This table gives calculated values of the longitudinal speed of sound, elastic constant C33 and density for 7 crystals that contain cadmium. The calculations were carried out with PBE in VASP.

```
crystal              longitudinal speed of sound (km/s)  C33 (GPa)  density (g/cm³)
Cd3Hg2Te4Se (I-4m2)                                 2.9         45            6.271
CdAg (WC type)                                      3.3        128            9.333
MgZnCd2Te4 (I-4)                                    3.4         50            5.037
CdHg2S3 (P3m1)                                      3.4         83            6.316
Ca2ZnCdSe4 (P4/mmm)                                 4.3         99            4.883
MgZn2Cd2S5 (R3m)                                    4.7        109            3.885
CaZn6CdS8 (P-42m)                                   4.9         81            3.760
```

The highest density in the table belongs to CdAg (9.333 g/cm³), while CaZn6CdS8 has the lowest (3.760 g/cm³). Crystals with a higher density tend to have a lower longitudinal speed of sound, although the relation is not strict.

The comparison of CdAg with Cd3Hg2Te4Se runs against this pattern. Although CdAg has a higher density (9.333 g/cm³ versus 6.271 g/cm³), its longitudinal speed of sound of 3.3 km/s is higher than that of Cd3Hg2Te4Se (2.9 km/s). The mean density is 4.391 g/cm³ among the 4 crystals that contain zinc and 7.307 g/cm³ among those that do not.

Not all of these crystals are necessarily obtainable in practice, since calculations like these cannot show that, and some exist only on paper.